# Minimum direct gaps for a set of crystals of three elements

For this part of the work we calculated the minimum direct gaps of 9 crystals of three elements, using LDA as implemented in GPAW, and the results are collected in the table below. Before these calculations, the crystal structures had been relaxed with rev-vdW-DF2. The column for mean atomic mass is derived from the formulas alone and required no calculation.

| crystal | minimum direct gap (eV) | mean atomic mass (u) |
|---|---|---|
| CdBi4Te7 (P-3m1) | 0.2 | 153.46 |
| SrSn3O4 (Cm) | 0.9 | 63.47 |
| W2SeS3 (P2/m) | 1.4 | 90.47 |
| Ga2NCl (P-6m2) | 0.6 | 47.23 |
| Ge4TeSe3 (Pm) | 0.6 | 81.88 |
| W4SeS7 (P3m1) | 1.3 | 86.56 |
| GePbO2 (P4mm) | 1.8 | 77.96 |
| TiWO5 (Pmc2_1) | 1.3 | 44.53 |
| HfSeS (P3m1) | 1.4 | 96.51 |

Knowing the minimum direct gap of a crystal in this table tells us little about its mean atomic mass. Of all the entries, GePbO2 shows the largest minimum direct gap, namely 1.8 eV, and CdBi4Te7 the smallest, namely 0.2 eV. Taking the mean minimum direct gap separately, we obtain 1.4 eV for the 3 crystals that contain sulfur and 0.9 eV for all others.